### Maximum atomic spin moment and gap between filled and empty levels of nitrogen-doped crystals

SIESTA calculations at the LDA level gave the maximum atomic spin moment and gap between filled and empty levels of the 12 nitrogen-doped crystals listed here. All calculations use structures relaxed earlier with r2SCAN.

| crystal | crystal structure | defect | max. spin moment of an atom (μB) | gap between filled and empty levels (eV) |
|---|---|---|---|---|
| PbO2 | Pbcn | N-doped, cell of 24 atoms | 0.921 | 0.00 |
| LiAsO3 | R-3 | N-doped, cell of 40 atoms | 0.817 | 0.88 |
| Na4SeSO8 | F222 | N-doped, cell of 28 atoms | 0.792 | 0.38 |
| CsIO3 | R3m | N-doped, cell of 45 atoms | 0.753 | 0.10 |
| Sn2SeS3 | Imm2 | N-doped, cell of 24 atoms | 0.751 | 0.08 |
| SiGeO4 | Cmmm | N-doped, cell of 24 atoms | 0.735 | 0.32 |
| Na2SO4 | Fddd | N-doped, cell of 28 atoms | 0.726 | 0.34 |
| YClO | P4/nmm | N-doped, cell of 24 atoms | 0.711 | 0.00 |
| ZnGa2S4 | I-4 | N-doped, cell of 35 atoms | 0.700 | 0.21 |
| YPO4 | I4_1/amd | N-doped, cell of 36 atoms | 0.654 | 0.23 |
| ZnWO4 | P2/c | N-doped, cell of 24 atoms | 0.583 | 0.15 |
| Tl2O | – | N-doped, sheet, cell of 36 atoms | 0.497 | 0.13 |

No clear trend links maximum atomic spin moment and gap between filled and empty levels across these crystals. The maximum atomic spin moment ranges from 0.497 μB for N-doped Tl2O to 0.921 μB for N-doped PbO2.